This table summarizes effective hole mass and maximum zone-centre phonon frequency without LO shift of 14 crystals that contain aluminium, as computed at the PBE level with GPAW.

```
crystal,structure,hole mass (mₑ),"max. phonon at Γ, no LO shift (cm⁻¹)"
AlAsO3,R3m,1.446,741.14
LaLuAl2O6,R32,0.945,730.03
AlBP2,P-4m2,0.320,658.13
AlBSbAs,P3m1,0.231,574.58
Al2SeS,Pmn2_1,1.047,458.93
LiAl5S8,F-43m,0.863,458.67
Al2CuAgS4,I-4,0.870,431.58
Al2AsP,R3m,0.278,410.67
Al4SbAsP2,P-42m,0.249,390.43
Al3SbAs2,P3m1,0.219,358.62
AlGa5As6,C222,0.076,346.36
AlGa5As6,Cm,0.067,340.61
Al3Sb2As,Imm2,0.180,333.12
Al3Ga2Sb3As2,Cm,0.287,331.24
```

Across the set, effective hole mass spans 0.067 mₑ (AlGa5As6 (Cm)) to 1.446 mₑ (AlAsO3). A higher maximum zone-centre phonon frequency without LO shift mostly goes with a larger effective hole mass, though not in every case.

Compared with Al3Ga2Sb3As2, Al3SbAs2 has a higher maximum zone-centre phonon frequency without LO shift (358.62 cm⁻¹ versus 331.24 cm⁻¹) and yet a smaller effective hole mass (0.219 mₑ versus 0.287 mₑ). The 3 crystals that contain sulfur have a mean effective hole mass of 0.927 mₑ, the others 0.391 mₑ.